### Crystals of space group Pm-3m compared by minimum direct gap and formation energy

For 10 crystals of space group Pm-3m, the minimum direct gap and formation energy were calculated with PBE, using GPAW. The results are collected in the table that follows.

| crystal | minimum direct gap (eV) | formation energy (eV/atom) |
|---|---|---|
| Sr7CaTi8O24 | 1.9 | −3.1120 |
| Li8SeS3 | 3.1 | −1.3260 |
| Be3NF3 | 6.5 | −2.0146 |
| Mg3CdS4 | 1.2 | −1.1951 |
| Mg3ZnO4 | 3.2 | −2.3373 |
| Ag3SI | 1.1 | −0.0810 |
| Ca3SbN | 0.5 | −1.0801 |
| Ca3BiN | 0.4 | −1.0117 |
| Ca3SiS | 0.2 | −0.8172 |
| Sr7CaZr8O24 | 3.3 | −3.2462 |

Crystals with a larger minimum direct gap tend, on the whole, to have a lower formation energy. The tendency does not hold everywhere. For Be3NF3, the minimum direct gap is 6.5 eV, above the 1.9 eV of Sr7CaTi8O24, but the formation energy of Be3NF3, −2.0146 eV/atom, is higher than that of Sr7CaTi8O24, −3.1120 eV/atom.